**Calculated densities of states near the Fermi level of crystals that contain oxygen**

This table holds calculated densities of states near the Fermi level for 9 crystals that contain oxygen, obtained with vdW-DF2 in SIESTA. Before these calculations, the crystal structures were relaxed with PBEsol. The mean atomic mass needed no calculation beyond the formula.

```
crystal             mean atomic mass (u)  DOS within 0.2 eV of the Fermi level (states/eV per atom)
BaSrCr2O6 (Fm-3m)                  42.49                                                      0.754
CuO (P4_2/mmc)                     39.77                                                      0.536
SrCaScTcO6 (F-43m)                 36.56                                                      0.517
VO2 (rutile)                       27.65                                                      0.469
HfNbPb2O6 (P4/mmm)                 78.18                                                      0.452
SrCaScReO6 (F-43m)                 45.49                                                      0.430
HfNbSnPbO6 (F-43m)                 69.33                                                      0.419
WMoO5 (Amm2)                       51.40                                                      0.299
Ca2CuO3 (Immm)                     31.95                                                      0.117
```

Of all entries, the density of states near the Fermi level was highest for BaSrCr2O6 (0.754 states/eV per atom) and lowest for Ca2CuO3 (0.117 states/eV per atom). The values showed no evident connection between density of states near the Fermi level and mean atomic mass.